Results for crystals of space group P3m1 that contain sulfur: density, minimum optical phonon frequency and mean nearest-neighbour distance

Calculations with PBE+D3(BJ) in the unnamed code gave the density, minimum optical phonon frequency and mean nearest-neighbour distance of the 8 crystals of space group P3m1 that contain sulfur shown below.

| crystal | density (g/cm³) | min. optical phonon at Γ (cm⁻¹) | mean nearest-neighbour distance (Å) |
|---|---|---|---|
| In8Te2Se3S3 | 5.313 | 13 | 2.66 |
| CdHgTeS | 6.526 | 18 | 2.62 |
| ZrSeS | 4.850 | 117 | 2.60 |
| PtSnSeS3 | 6.383 | 27 | 2.51 |
| Ti2Se3S | 5.071 | 38 | 2.50 |
| PtSnS4 | 5.954 | 29 | 2.48 |
| W3MoSeS7 | 7.442 | 20 | 2.42 |
| Zn3In2S6 | 4.374 | 30 | 2.37 |

ZrSeS shows the highest minimum optical phonon frequency of the set, 117 cm⁻¹, and In8Te2Se3S3 the lowest, 13 cm⁻¹. The density and the minimum optical phonon frequency broadly move in opposite directions across the table. An exception is PtSnSeS3. With a higher density than In8Te2Se3S3 (6.383 g/cm³ and 5.313 g/cm³), it has the higher minimum optical phonon frequency (27 cm⁻¹ and 13 cm⁻¹).